The mean nearest-neighbour distance and density of states near the Fermi level of 12 crystals that contain silicon follow. They were calculated with the unnamed code, using r2SCAN. The mean atomic mass is not a calculated result. It follows from the formula.

| crystal | structure | mean nearest-neighbour distance (Å) | DOS within 0.2 eV of the Fermi level (states/eV per atom) | mean atomic mass (u) |
|---|---|---|---|---|
| Ta3VSi4 | Pmmm | 2.56 | 0.4 | 88 |
| LuTiSi | P4/nmm | 2.76 | 0.8 | 84 |
| ZrPdSi | P-62m | 2.60 | 0.4 | 75 |
| Si5Sn2Pb | Cmm2 | 2.49 | 0.0 | 73 |
| VWSi2Ge2 | Amm2 | 2.60 | 0.3 | 73 |
| HfCu2Si2 | I4/mmm | 2.41 | 0.2 | 72 |
| Ti3IrSi4 | Pm | 2.47 | 0.5 | 56 |
| VSiGe | F222 | 2.50 | 0.5 | 51 |
| TaSi3C4 | Cm | 1.79 | 0.3 | 39 |
| SiGeC | C2/m | 1.85 | 0.1 | 38 |
| ZnGa2SiO6 | P4/mmm | 1.91 | 0.2 | 33 |
| NbSiO4 | Cmmm | 1.82 | 0.2 | 31 |

- There is a positive tendency. Where the mean nearest-neighbour distance is larger, the mean atomic mass is mostly higher too.
- Compare VSiGe and HfCu2Si2. The mean nearest-neighbour distance of VSiGe is larger: 2.50 Å against 2.41 Å. But its mean atomic mass is lower: 51 u against 72 u.
- The mean nearest-neighbour distance is largest for LuTiSi, 2.76 Å, and smallest for TaSi3C4, 1.79 Å.